# Crystals that contain oxygen, volume per atom and shear modulus from calculation

Listed are 9 crystals that contain oxygen with their volume per atom and shear modulus, as calculated with MACE-MPA-0+D3(BJ) in MACE.

```
crystal         structure  volume per atom (Å³)  shear modulus (GPa)
CsRbO2               Pmmm                  24.8                 6.41
CsRbAs2O4          Pmc2_1                  21.2                 8.18
In2GeSnO7              Cm                  14.0                41.49
Zn3Al2GaTl3O12         Cm                  12.2                46.09
ScZnGaO4             Imma                  11.4                70.67
AlGaIn2O6           P-3m1                  11.4                78.72
Ba2ScTaO6          P4/mmm                  14.2                96.76
TiO2             P4_2/mnm                  10.5                99.84
SiGe2SnO8            Imm2                   9.8               125.52
```

Crystals with a higher shear modulus generally have a smaller volume per atom. The tendency does not hold for Ba2ScTaO6 and Zn3Al2GaTl3O12: the shear modulus of Ba2ScTaO6 is higher (96.76 GPa against 46.09 GPa), while its volume per atom is larger (14.2 Å³ against 12.2 Å³). Of the crystals listed, CsRbO2 has the largest volume per atom (24.8 Å³) and SiGe2SnO8 the smallest volume per atom (9.8 Å³).